Calculated volume per atom and shortest interatomic distance of crystals that contain copper

For 10 crystals that contain copper I ran PBEsol calculations in the unnamed code. The table shows the resulting volume per atom and shortest interatomic distance. The mean atomic mass in the table is taken from the formula and is not a calculation result.

| crystal | structure | mean atomic mass (u) | volume per atom (Å³) | shortest distance (Å) |
|---|---|---|---|---|
| CuF2 | rutile | 33.85 | 11.2 | 2.006 |
| MnCuO2 | C2/m | 37.62 | 11.7 | 1.807 |
| Cu2O | Pn-3m | 47.70 | 12.6 | 1.828 |
| CuCl | zinc blende | 49.50 | 18.5 | 2.291 |
| MgCu2 | cubic Laves | 50.47 | 13.9 | 2.452 |
| ScCu2 | I4/mmm | 57.35 | 14.5 | 2.617 |
| Ba2CuHgO4 | P4/mmm | 75.35 | 17.7 | 1.926 |
| YCu | Pnma | 76.23 | 20.7 | 2.606 |
| Cr2CuTe4 | spinel | 96.85 | 23.8 | 2.510 |
| Cu3Au | Cu3Au type | 96.90 | 12.8 | 2.626 |

Cr2CuTe4 has the largest volume per atom in the table at 23.8 Å³, and CuF2 has the smallest volume per atom at 11.2 Å³. Crystals with a larger volume per atom mostly have a higher mean atomic mass as well, though not in every case.

One case that doesn't fit is CuCl compared with Cu3Au. The volume per atom of CuCl is 18.5 Å³ and that of Cu3Au is 12.8 Å³, but the mean atomic mass of CuCl (49.50 u) is lower than the 96.90 u of Cu3Au. With a volume per atom of 12.6 Å³ for Cu2O and 12.8 Å³ for Cu3Au, the two are close, yet the mean atomic mass comes out at 47.70 u and 96.90 u.